Crystals of space group C222: calculated longitudinal speed of sound, formation energy and electron–phonon coupling constant

For 6 crystals of space group C222, we calculated the longitudinal speed of sound, formation energy and electron–phonon coupling constant with PBEsol, using the unnamed code, and collect the results in the following table.

| crystal | longitudinal speed of sound (km/s) | formation energy (eV/atom) | electron–phonon coupling λ |
|---|---|---|---|
| TiNb2Si6 | 8.377 | -0.67 | 0.2 |
| TiTa2Si6 | 7.076 | -0.63 | 0.2 |
| TiV2Si6 | 9.046 | -0.62 | 0.2 |
| Ti2VSi4Ge2 | 7.794 | -0.55 | 0.2 |
| Ti2TaGe6 | 5.843 | -0.47 | 0.3 |
| TaV2Ge6 | 5.837 | -0.27 | 0.6 |

Looking down the table, one sees that the electron–phonon coupling constant mostly follows the formation energy: crystals with a higher formation energy usually have a larger electron–phonon coupling constant. The highest formation energy in the table belongs to TaV2Ge6, with -0.27 eV/atom, and the lowest formation energy to TiNb2Si6, with -0.67 eV/atom. Averaged over the 3 crystals that contain germanium, the formation energy is -0.43 eV/atom. For the others, the mean is -0.64 eV/atom.